Calculated density, formation energy and volume per atom are given for 14 crystals of two elements, using MACE-MPA-0 as implemented in MACE. No calculation enters the mean atomic mass, which is fixed by the formula.

| crystal | structure | density (g/cm³) | formation energy (eV/atom) | volume per atom (Å³) | mean atomic mass (u) |
|---|---|---|---|---|---|
| Li3Si2 | P4/mbm | 1.664 | -0.136 | 15.4 | 15.4 |
| CO2 | C2/c | 3.024 | -0.942 | 8.1 | 14.7 |
| SiSn | C222 | 5.594 | 0.300 | 21.8 | 73.4 |
| SrSn4 | Cmcm | 6.367 | -0.326 | 29.3 | 112.5 |
| ZrCu | R-3m | 6.989 | 0.144 | 18.4 | 77.4 |
| MoB2 | R-3m | 7.021 | -0.450 | 9.3 | 39.2 |
| PbP | P4/mmm | 7.603 | 0.640 | 26.0 | 119.1 |
| HgSn2 | fluorite | 8.132 | 0.138 | 29.8 | 146.0 |
| La7Ir3 | P6_3mc | 8.538 | -0.595 | 30.1 | 154.9 |
| Nb3In | Pm-3n | 8.637 | -0.005 | 18.9 | 98.4 |
| MnBi | NiAs type | 9.677 | 0.149 | 22.6 | 132.0 |
| WMo3 | R-3m | 12.423 | 0.001 | 15.8 | 117.9 |
| Co3Ir | Pmm2 | 12.809 | 0.016 | 12.0 | 92.3 |
| AuW3 | Fm-3m | 18.626 | 0.549 | 16.7 | 187.1 |

Where the density is higher, the mean atomic mass is usually higher too. This does not hold for Co3Ir and HgSn2: Co3Ir has the higher density (12.809 g/cm³ against 8.132 g/cm³), but its mean atomic mass is lower (92.3 u against 146.0 u). HgSn2 is less dense than Co3Ir despite its heavier atoms because each atom takes up more room, 29.8 Å³ against 12.0 Å³. Density is mean atomic mass divided by volume per atom, so the larger volume accounts for the difference. Likewise, Nb3In shows a higher density than PbP (8.637 g/cm³ versus 7.603 g/cm³), while its mean atomic mass (98.4 u) is lower than that of PbP (119.1 u). Although its atoms are heavier, PbP is the less dense of the two. The reason is its larger volume per atom, 26.0 Å³ against 18.9 Å³ for Nb3In, since density equals mean atomic mass over volume per atom.